Computed maximum atomic spin moment and band gap for a set of crystals that contain manganese

We calculated the maximum atomic spin moment and band gap of 6 crystals that contain manganese at the HISS level with the unnamed code. The values are listed in the table below. All calculations used structures that had been relaxed beforehand with HSE06. We note that the mean atomic mass follows from the composition and was not computed.

| crystal | max. spin moment of an atom (μB) | band gap (eV) | mean atomic mass (u) |
|---|---|---|---|
| La2MgMnO6 (R-3) | 2.740 | 4.648 | 45.3 |
| MnCuAgSiTe4 (I-4) | 4.705 | 1.676 | 95.6 |
| MgMnW2O8 (P2) | 4.404 | 3.972 | 47.9 |
| La2MnCdO6 (R-3) | 2.793 | 3.982 | 54.1 |
| MgMnW2O8 (P-1) | 4.404 | 4.075 | 47.9 |
| MnWO4 (P2/c) | 4.427 | 3.794 | 50.5 |

The values of maximum atomic spin moment span the interval between 2.740 μB, for La2MgMnO6, and 4.705 μB, for MnCuAgSiTe4. As a rule, though not in every case, the band gap is smaller for crystals whose maximum atomic spin moment is larger. MgMnW2O8 (P-1) and La2MnCdO6 provide a counterexample. The maximum atomic spin moment of MgMnW2O8 (P-1) is larger (4.404 μB against 2.793 μB), but the band gap of MgMnW2O8 (P-1) is larger (4.075 eV against 3.982 eV). Averaged over the 3 crystals that contain tungsten, the maximum atomic spin moment is 4.412 μB. For the other crystals the average is 3.413 μB.